Mean nearest-neighbour distance and density of states near the Fermi level of crystals that contain titanium

We start with a table of 11 crystals that contain titanium. Its columns show the mean nearest-neighbour distance and density of states near the Fermi level, each calculated with SIESTA 5.4.2 at the LDA level.

| crystal | structure | mean nearest-neighbour distance (Å) | DOS within 0.2 eV of the Fermi level (states/eV per atom) |
|---|---|---|---|
| ZrTiSe4 | P-4m2 | 2.6044 | 0.134 |
| TiTaNbSi6 | P2 | 2.5419 | 0.246 |
| ZrTiNi2Si4 | Pm | 2.4070 | 0.329 |
| TiNiSi4 | R-3m | 2.3383 | 0.336 |
| ZrTiN2 | Pmmn | 2.1385 | 0.363 |
| TiNbN2 | P4/mmm | 2.1377 | 0.447 |
| Ti3TaSi3Ge | Pm | 2.4767 | 0.458 |
| HfTi3Ge4 | Pmmm | 2.6075 | 0.528 |
| TiMoN | R3m | 2.0588 | 0.552 |
| TiAlCoCu | Pmm2 | 2.3774 | 0.714 |
| Ti2CuIr | P2_1/m | 2.5182 | 0.892 |

Sorting the table by density of states near the Fermi level does not put the mean nearest-neighbour distance into any recognisable order.